Calculated change in volume per atom, maximum gap near the Fermi level and distance to the site's neighbours of lanthanum-doped crystals

For 14 lanthanum-doped crystals, the change in volume per atom, maximum gap near the Fermi level and distance to the site's neighbours come from calculations with PBE in Quantum ESPRESSO 7.5. The table collects them.

\begin{tabular}{lrrrrr}
\hline
crystal & crystal structure & defect & change in volume (\%) & max. gap near the Fermi level (eV) & mean distance to neighbours (Å) \\
\hline
Hf3TiO8 & I-42m & La-doped, cell of 24 atoms & 6.2 & 3.476 & 2.4447 \\
ZrO2 & P4\_2/nmc & La-doped, cell of 24 atoms & 4.9 & 4.033 & 2.4051 \\
CsHgF3 & cubic perovskite & La-doped, cell of 35 atoms & 4.2 & 0.966 & 2.3165 \\
Y2TaNbO8 & C2 & La-doped, cell of 24 atoms & 3.1 & 3.702 & 2.4753 \\
ZrHf2TiO8 & I-42m & La-doped, cell of 48 atoms & 3.1 & 3.269 & 2.4369 \\
ZnCdO2 & P3m1 & La-doped, cell of 36 atoms & 2.0 & 0.258 & 2.2753 \\
Y2O3 & Ia-3 & La-doped, cell of 40 atoms & 1.3 & 4.141 & 2.4137 \\
Y3ScO6 & R3 & La-doped, cell of 30 atoms & 1.3 & 4.454 & 2.4419 \\
SrTiO3 & cubic perovskite & La-doped, cell of 40 atoms & 0.2 & 2.052 & 2.7394 \\
Ba2SrZr3O9 & P-3m1 & La-doped, cell of 30 atoms & -0.4 & 3.303 & 2.9514 \\
SrClF & P4/nmm & La-doped, cell of 24 atoms & -0.7 & 5.415 & 2.5356 \\
BaLiF3 & cubic perovskite & La-doped, cell of 40 atoms & -1.3 & 6.515 & 2.7466 \\
BaSnS2 & P2\_1/c & La-doped, cell of 32 atoms & -1.8 & 1.450 & 2.9772 \\
BaTiO3 & R3m & La-doped, −1\% biaxial strain in the (0001) plane, cell of 35 atoms & -2.0 & 2.070 & 2.7724 \\
\hline
\end{tabular}

At the top of the range in change in volume per atom is La-doped Hf3TiO8, with 6.2 %. At the bottom is La-doped BaTiO3, with −2.0 %. Crystals with a larger distance to the site's neighbours mostly have a smaller change in volume per atom.

An exception to the trend: La-doped Hf3TiO8 has a larger distance to the site's neighbours than La-doped ZnCdO2 (2.4447 Å against 2.2753 Å), but a larger change in volume per atom (6.2 % against 2.0 %). With almost equal distances to the site's neighbours (2.4447 Å and 2.4419 Å), La-doped Hf3TiO8 and La-doped Y3ScO6 still differ clearly in change in volume per atom: 6.2 % against 1.3 %. Of the crystals in the table, 4 contain barium. They average −1.4 % in change in volume per atom. The remaining crystals average 2.6 %.